Calculations with SevenNet-0, run in SevenNet 0.13.0, provide the lattice parameter c and minimum optical phonon frequency of the 11 crystals of space group R32 that contain tin listed below.

| crystal | c (Å) | min. optical phonon at Γ (cm⁻¹) |
|---|---|---|
| Ba3SiGe2Sn3 | 14.971 | -45.2 |
| Ti2SnPbO6 | 13.680 | -189.9 |
| SrAl2SnO6 | 13.185 | -214.0 |
| CaAl2SnO6 | 12.921 | -201.2 |
| SnSiO3 | 13.423 | -98.5 |
| CdSnS3 | 17.665 | 35.4 |
| CdSnO3 | 14.702 | 78.3 |
| Al2SnPbO6 | 13.326 | -193.1 |
| SrSc2SnO6 | 14.402 | -184.1 |
| BaAl2SnO6 | 13.620 | -213.2 |
| ZnSnO3 | 14.416 | 80.5 |

As a rule, those crystals whose minimum optical phonon frequency is higher also have a lattice parameter c that is larger. Not every crystal fits. SnSiO3 has a higher minimum optical phonon frequency than Ti2SnPbO6 (-98.5 cm⁻¹ against -189.9 cm⁻¹), but a smaller lattice parameter c (13.423 Å against 13.680 Å). Similarly, whereas Al2SnPbO6 has a higher minimum optical phonon frequency than BaAl2SnO6 (-193.1 cm⁻¹ and -213.2 cm⁻¹ respectively), the lattice parameter c of Al2SnPbO6 is smaller than that of BaAl2SnO6, with values of 13.326 Å and 13.620 Å.

Imaginary frequencies are listed in the table as negative numbers by convention, and their presence shows that the structure, as considered here, is not stable.